## Computed density, formation energy and density of states near the Fermi level in crystals that contain silicon

For 14 crystals that contain silicon, the density, formation energy and density of states near the Fermi level were calculated with PBE in CP2K 2026.2, and the results are collected in the table.

| crystal | density (g/cm³) | formation energy (eV/atom) | DOS within 0.2 eV of the Fermi level (states/eV per atom) |
|---|---|---|---|
| PtIrSiGe (Pmn2_1) | 12.95 | -0.528 | 0.148 |
| IrSi (Pnma) | 12.71 | -0.623 | 0.416 |
| Cu3Pt3Si2 (Pmmm) | 12.66 | -0.256 | 0.483 |
| CoPt3Si2Ge2 (Pm) | 11.53 | -0.492 | 0.318 |
| NiPtSiGe (Pmc2_1) | 10.01 | -0.430 | 0.265 |
| Pd6Si2Ge (P-62m) | 9.48 | -0.580 | 0.236 |
| TaNbSiC (R3m) | 9.16 | -0.436 | 0.662 |
| Hf2NbNiSi4 (Pm) | 8.22 | -0.541 | 0.439 |
| Ni6Si2Ge (P-62m) | 7.70 | -0.411 | 0.429 |
| ZrNiSi2Ge2 (F222) | 6.07 | -0.087 | 0.591 |
| LaNiSi (I4_1md) | 6.03 | -0.693 | 0.764 |
| CoNi2Si6 (I4/mmm) | 4.85 | -0.377 | 0.161 |
| LaScSi (I4/mmm) | 4.58 | -0.621 | 1.280 |
| Si3Ge2C (P3m1) | 3.72 | 0.371 | 0.112 |

Of the crystals in the table, PtIrSiGe has the highest density at 12.95 g/cm³, and Si3Ge2C has the lowest, at 3.72 g/cm³. There is no obvious connection here between the formation energy and the density. The formation energy does not settle the density, as IrSi and LaScSi show. Their formation energy is close (-0.623 eV/atom against -0.621 eV/atom), while their density is 12.71 g/cm³ against 4.58 g/cm³.

These calculations say nothing about whether each crystal can be made, and some of the crystals exist only on paper.